# Calculated values of distance to the site's neighbours and change in volume per atom for tungsten-doped crystals

For 12 tungsten-doped crystals, the distance to the site's neighbours and change in volume per atom were calculated with HISS using the unnamed code. The results are given in the table below.

\begin{tabular}{lrrrr}
\hline
crystal & crystal structure & defect & mean distance to neighbours (Å) & change in volume (\%) \\
\hline
Ta3Au & Pm-3n & W-doped, cell of 32 atoms & 2.9992 & -0.449 \\
Al5Mo & P6\_322 & W-doped, cell of 36 atoms & 2.7664 & 0.027 \\
TiPt3 & Cu3Au type & W-doped, cell of 32 atoms & 2.7491 & 0.263 \\
VRh & P4/mmm & W-doped, cell of 32 atoms & 2.6550 & 1.063 \\
MoSi2 & I4/mmm & W-doped, cell of 27 atoms & 2.5909 & 0.118 \\
NbS & NiAs type & W-doped, cell of 48 atoms & 2.4756 & -0.338 \\
GaCuSe2 & I-42d & W-doped, cell of 32 atoms & 2.4456 & 0.579 \\
CuInS2 & I-42d & W-doped, cell of 40 atoms & 2.3319 & -0.912 \\
Nb4O5 & P4\_2/nmc & W-doped, cell of 36 atoms & 2.1108 & -0.413 \\
Ba2Nb5O9 & P4/mmm & W-doped, cell of 32 atoms & 2.0677 & -0.734 \\
SiC & P6\_3mc & W-doped, cell of 32 atoms & 2.0174 & 2.671 \\
HfSiO4 & I4\_1/amd & W-doped, cell of 48 atoms & 1.8617 & 2.334 \\
\hline
\end{tabular}

The change in volume per atom and the distance to the site's neighbours did not show any consistent trend with respect to each other in this set. The distance to the site's neighbours ranged from 1.8617 Å for W-doped HfSiO4 to 2.9992 Å for W-doped Ta3Au.